Survey of crystals of space group R-3m with respect to mean nearest-neighbour distance, elastic constant C13 and transverse speed of sound

The table below lists the mean nearest-neighbour distance, elastic constant C13 and transverse speed of sound of 8 crystals of space group R-3m, calculated with PET-OMat-S in UPET.

<table>
<tr><th>crystal</th><th>mean nearest-neighbour distance (Å)</th><th>C13 (GPa)</th><th>transverse speed of sound (km/s)</th></tr>
<tr><td>SrCoF6</td><td>1.9158</td><td>34.09</td><td>1.913</td></tr>
<tr><td>ZnSiN2</td><td>2.0032</td><td>97.87</td><td>3.688</td></tr>
<tr><td>CoNi3</td><td>2.4713</td><td>103.91</td><td>3.275</td></tr>
<tr><td>VSn3S8</td><td>2.4886</td><td>19.49</td><td>2.440</td></tr>
<tr><td>AlNi</td><td>2.5038</td><td>87.41</td><td>3.052</td></tr>
<tr><td>Ta2Re3</td><td>2.7418</td><td>191.00</td><td>2.624</td></tr>
<tr><td>RbBiSe2</td><td>3.1166</td><td>20.65</td><td>1.793</td></tr>
<tr><td>GdY</td><td>3.5824</td><td>17.10</td><td>1.587</td></tr>
</table>

No crystal in the table exceeds the elastic constant C13 of Ta2Re3, which is 191.00 GPa, and none falls below that of GdY, which is 17.10 GPa. There is a general tendency for the elastic constant C13 to be higher in crystals with a higher transverse speed of sound. Not every pair follows the trend, however. ZnSiN2 has a higher transverse speed of sound than Ta2Re3, with 3.688 km/s compared with 2.624 km/s, but its elastic constant C13 of 97.87 GPa is lower than the 191.00 GPa of Ta2Re3.